The table below lists the minimum direct gaps of 6 crystals with the zinc-blende structure, as calculated with B3LYP in VASP 6.6.1. Relaxation of the crystal structures had been carried out beforehand with PBE. While the other quantities are calculated, the mean atomic mass is fixed by the chemical formula.

| crystal | minimum direct gap (eV) | mean atomic mass (u) |
|---|---|---|
| SnC | 1.75 | 65.4 |
| ScN | 4.06 | 29.5 |
| GaP | 2.80 | 50.3 |
| SiC | 6.37 | 20.0 |
| ZnS | 3.55 | 48.7 |
| ZnSe | 2.53 | 72.2 |

- For most pairs of crystals in the table, the one with the larger minimum direct gap has the lower mean atomic mass.
- The tendency does not hold for ZnSe and SnC. With a minimum direct gap of 2.53 eV, ZnSe exceeds SnC (1.75 eV) in this respect, but its mean atomic mass of 72.2 u is higher than that of SnC, which is 65.4 u.
- At the upper end of the minimum direct gap values stands SiC, with 6.37 eV. At the lower end stands SnC, with 1.75 eV.